In the table, 7 films that contain aluminium are given with their work function and density of states near the Fermi level, which were obtained from PBE+D3 calculations in CP2K. The crystal structures had been relaxed with PBE before these calculations.

| crystal | crystal structure | film | work function (eV) | DOS within 0.2 eV of the Fermi level (states/eV per atom) |
|---|---|---|---|---|
| CaAlSi(11-20) | P-6m2 | 8.4 Å | 4.3 | 0.513 |
| Lu2Al2InAs(010) | Amm2 | 6.3 Å | 3.9 | 0.500 |
| LiAl3(111) | Cu3Au type | 11.6 Å | 4.2 | 0.416 |
| Al4Cu(001) | C2/m | 5.9 Å | 4.6 | 0.403 |
| Al2Si(10-10) | CdI2 type | 17.2 Å | 4.4 | 0.381 |
| MgAlAg2(110) | Heusler | 6.9 Å | 4.3 | 0.341 |
| AlAg(100) | P2/m | 3.7 Å | 4.0 | 0.299 |

Of all crystals in the table, AlAg(100) has the lowest density of states near the Fermi level (0.299 states/eV per atom) and CaAlSi(11-20) the highest (0.513 states/eV per atom). No clear relation between density of states near the Fermi level and work function is seen in this table.